Results for crystals that contain germanium: minimum optical phonon frequency and elastic constant C11

For 9 crystals that contain germanium, the minimum optical phonon frequency and elastic constant C11 were calculated with PBEsol using the unnamed code, and the results are collected in the table below.

```
crystal    structure  min. optical phonon at Γ (cm⁻¹)  C11 (GPa)
Ba6SiGeO2     P4/mmm                               15         85
Mn3Ge2Sn      P6/mmm                               96        281
In2GeTe        I-42d                               37         58
MgGeN2          P3m1                              155        251
TaNbGe          P3m1                              133        211
MnPtGe      P6_3/mmc                               60        249
NbMoGe4       P4/mmm                              127        276
ZrNiGe        P6_3mc                              138        283
Si3Ge4Pb         R3m                               31        110
```

Sorting the table by minimum optical phonon frequency shows the elastic constant C11 generally increasing as well, with some exceptions. Compare MgGeN2 with Mn3Ge2Sn: the former has the higher minimum optical phonon frequency, at 155 cm⁻¹ against 96 cm⁻¹, but its elastic constant C11 of 251 GPa is lower than the 281 GPa of Mn3Ge2Sn.